Debye temperature, elastic constant C12 and longitudinal speed of sound of crystals that contain rubidium

We calculate the Debye temperature, elastic constant C12 and longitudinal speed of sound of 13 crystals that contain rubidium with PET-MAD-S 1.6, running UPET, and collect the results in this table. The mean atomic mass does not come from the calculations. It follows directly from the formula.

```
crystal                    elastic Debye temperature (K)  mean atomic mass (u)  C12 (GPa)  longitudinal speed of sound (km/s)
Rb2Na2PBr (P4mm)                                  188.84                  54.6          0                                 3.2
Cs3RbBr4 (Im-3m)                                  146.49                 100.5          5                                 2.5
Cs3RbCl4 (Im-3m)                                  183.88                  78.2          6                                 3.0
Rb2Mg2SbP (P4mm)                                  243.33                  62.0          7                                 3.8
Cs2Rb2PI (R-3m)                                    88.73                  99.1          8                                 2.0
Cs2Rb2PCl (R-3m)                                  128.38                  83.9          8                                 2.5
Cs2Rb2PBr (R-3m)                                  100.53                  91.3          8                                 2.1
RbAgS (P4/nmm)                                    191.08                  75.1         15                                 3.1
CsRbF2 (R-3m)                                     192.01                  64.1         16                                 3.1
CsRbSnF6 (P3m1)                                   222.45                  50.1         21                                 3.2
RbNaF2 (P4/mmm)                                   297.25                  36.6         33                                 4.3
RbMgF3 (cubic perovskite)                         482.23                  33.4         42                                 5.8
CsRbMg2F6 (P4/mmm)                                431.69                  38.1         52                                 5.5
```

Rb2Na2PBr shows the lowest elastic constant C12 (0 GPa), while CsRbMg2F6 shows the highest (52 GPa). As a rule, though not without exceptions, the Debye temperature is higher where the elastic constant C12 is higher. The tendency does not hold for Cs2Rb2PI and Rb2Na2PBr. Although Cs2Rb2PI has a higher elastic constant C12 (8 GPa, against 0 GPa for Rb2Na2PBr), its Debye temperature of 88.73 K is lower than the 188.84 K of Rb2Na2PBr. Averaged over the 5 crystals that contain fluorine, the elastic constant C12 comes to 33 GPa. The other crystals give a mean of 7 GPa.